### Band gap and volume per atom of crystals of space group I-42m

The table lists band gap and volume per atom for 11 crystals of space group I-42m. All values were calculated with r2SCAN in the unnamed code.

```
crystal   band gap (eV)  volume per atom (Å³)
AlB3Sb4             0.4                20.748
Ga4As3N             0.5                19.258
Ga3InAs4            0.6                24.092
Ga4SbAs3            0.6                24.191
Ga4AsN3             0.7                13.699
InB3As4             0.8                16.818
Ga4PN3              1.1                13.286
Al3GaSb4            1.1                29.322
Ga3BAs4             1.2                20.147
B4As3N              1.5                11.373
Ga4AsP3             1.7                20.838
```

- The volume per atom is largest for Al3GaSb4 and smallest for B4As3N, at 29.322 Å³ and 11.373 Å³ respectively.
- Sorting the table by band gap leaves the volume per atom without any clear pattern.
- Split by whether they contain nitrogen, the crystals differ in mean volume per atom: 14.404 Å³ for those 4, 22.308 Å³ for the others.